The table contains 6 crystals of space group Pmm2 that contain germanium together with their mean nearest-neighbour distance, density and lattice parameter c, which were calculated with optB88-vdW in CP2K.

| crystal | mean nearest-neighbour distance (Å) | density (g/cm³) | c (Å) |
|---|---|---|---|
| W3MoSi7Ge | 2.6101 | 9.00 | 7.9485 |
| TaGeSnC | 2.2609 | 7.82 | 6.5389 |
| SiGeSn2 | 2.6027 | 4.80 | 6.2152 |
| SiGe | 2.4027 | 3.79 | 5.6007 |
| Si2GeC | 2.1095 | 3.66 | 5.1094 |
| Si11Ge | 2.3685 | 2.56 | 5.4809 |

The largest mean nearest-neighbour distance in the table was found for W3MoSi7Ge, at 2.6101 Å, while the smallest mean nearest-neighbour distance was that of Si2GeC, at 2.1095 Å. I found that a larger mean nearest-neighbour distance usually went together with a larger lattice parameter c. SiGe and TaGeSnC went against this. With 2.4027 Å, SiGe had a larger mean nearest-neighbour distance than TaGeSnC, which had 2.2609 Å. Even so, the lattice parameter c of SiGe, 5.6007 Å, was smaller than that of TaGeSnC, 6.5389 Å. Although the mean nearest-neighbour distance of W3MoSi7Ge (2.6101 Å) was very close to that of SiGeSn2 (2.6027 Å), the lattice parameter c was clearly different: 7.9485 Å for W3MoSi7Ge and 6.2152 Å for SiGeSn2.